### Table of band gaps for crystals that contain germanium

The table below lists the band gaps I have calculated so far for 12 crystals that contain germanium, using HSE03 in VASP. The starting point was a set of structures relaxed earlier with PBEsol. The mean atomic mass column is taken from the formulas and not from any of the runs.

```json
[
  {"crystal": "Ti2Pt2SiGe", "structure": "R3m", "band gap (eV)": 1.49, "mean atomic mass (u)": 97.77},
  {"crystal": "ZrGeO4", "structure": "P4/nbm", "band gap (eV)": 5.09, "mean atomic mass (u)": 37.98},
  {"crystal": "ZnGeAs2", "structure": "R3m", "band gap (eV)": 0.00, "mean atomic mass (u)": 71.96},
  {"crystal": "GeSnTe2", "structure": "Pm", "band gap (eV)": 0.23, "mean atomic mass (u)": 111.63},
  {"crystal": "TiSi2GeN4O2", "structure": "P1", "band gap (eV)": 3.87, "mean atomic mass (u)": 26.47},
  {"crystal": "Hf3Ge3N8", "structure": "Pm", "band gap (eV)": 2.64, "mean atomic mass (u)": 61.82},
  {"crystal": "Ge6Te2Se3S", "structure": "Cm", "band gap (eV)": 0.45, "mean atomic mass (u)": 80.00},
  {"crystal": "SiGeSn2O8", "structure": "Cmm2", "band gap (eV)": 3.06, "mean atomic mass (u)": 38.84},
  {"crystal": "GeSnTe2", "structure": "P2/m", "band gap (eV)": 0.00, "mean atomic mass (u)": 111.63},
  {"crystal": "ZrSi4GeN8", "structure": "F-43m", "band gap (eV)": 4.11, "mean atomic mass (u)": 27.73},
  {"crystal": "Si4GeSn", "structure": "Imm2", "band gap (eV)": 0.70, "mean atomic mass (u)": 50.61},
  {"crystal": "ZrSi4GeO12", "structure": "C222", "band gap (eV)": 6.16, "mean atomic mass (u)": 26.01}
]
```

Averaged over the 3 crystals that contain zirconium, the band gap is 5.12 eV. For the rest it is 1.38 eV. On the whole, a smaller band gap is mostly found in the crystals whose mean atomic mass is higher. The trend fails for Ti2Pt2SiGe and ZnGeAs2. Ti2Pt2SiGe leads in mean atomic mass, 97.77 u to 71.96 u, and yet its band gap of 1.49 eV is larger than the 0.00 eV of ZnGeAs2.